We ran HSE06 calculations in VASP on 17 crystals that contain selenium, and the table shows the resulting band gaps. The geometries were taken from an earlier relaxation with r2SCAN. The mean atomic mass is included for reference and is fixed by the formula, not by any calculation.

```
crystal       structure  mean atomic mass (u)  band gap (eV)
IrSbSe            P2_13                130.98           1.91
Pt4SeS3           Pm-3m                119.43           0.00
HfSe2             I-42d                112.14           2.67
Cd5Te3SeS            Pm                105.59           1.09
CdWSe4             Pnc2                102.02           0.00
CdSe           P4_2/mnm                 95.69           1.69
Zr3HfSe8             P1                 90.33           1.33
BeCd2Se3           P3m1                 78.46           1.88
In2CdSeS3            P1                 73.89           2.33
Zr4Se5S3             P1                 71.33           1.18
MgCu2GeSe4        I-42m                 67.49           1.22
Mg2TeSe           P-4m2                 63.80           2.81
Al4Cu4Se7S         Imm2                 59.19           2.00
Mg5Zn2Se7          Immm                 57.51           1.03
MgSe        zinc blende                 51.64           3.63
Al2CuPSe2         I-4m2                 51.07           2.08
Mg3SiSe            P3m1                 35.99           0.33
```

A similar band gap does not guarantee a similar mean atomic mass, as IrSbSe and BeCd2Se3 show. Their band gap values are 1.91 eV and 1.88 eV, but their mean atomic mass values are 130.98 u and 78.46 u. Knowing the band gap of a crystal here does not tell you much about its mean atomic mass, since the two are not related in any obvious way.